**Maximum zone-centre phonon frequency without LO shift, formation energy and lattice parameter a of crystals with the Heusler structure**

Table 1 gives calculated values of maximum zone-centre phonon frequency without LO shift, formation energy and lattice parameter a for 12 crystals with the Heusler structure. The calculations used PET-OMat-S and were run in UPET.

```
crystal  max. phonon at Γ, no LO shift (cm⁻¹)  formation energy (eV/atom)  a (Å)
Cd2AgAu                                116.90                       -0.14  6.781
MgZn2Cu                                269.22                       -0.05  6.191
Al2CuRh                                296.51                       -0.62  5.993
CoAg2Sb                                122.78                        0.44  6.645
MgZn2Ag                                226.11                       -0.07  6.436
MgZn2Au                                232.26                       -0.23  6.383
MgCd2Ag                                189.73                       -0.08  6.846
AlCo2Mo                                308.47                       -0.20  5.885
Ti2RuRe                                282.60                       -0.56  6.200
Zr2HfZn                                160.05                        0.04  6.892
TaNbSi2                                254.70                       -0.13  6.317
FeNi2Sb                                187.35                        0.03  6.002
```

In most cases, a higher formation energy goes with a lower maximum zone-centre phonon frequency without LO shift. A counterexample is found in MgZn2Cu and Cd2AgAu. With -0.05 eV/atom against -0.14 eV/atom, MgZn2Cu has the higher formation energy. With 269.22 cm⁻¹ against 116.90 cm⁻¹, its maximum zone-centre phonon frequency without LO shift is still higher than that of Cd2AgAu. Of the crystals listed, CoAg2Sb has the highest formation energy, at 0.44 eV/atom. The lowest formation energy belongs to Al2CuRh, at -0.62 eV/atom.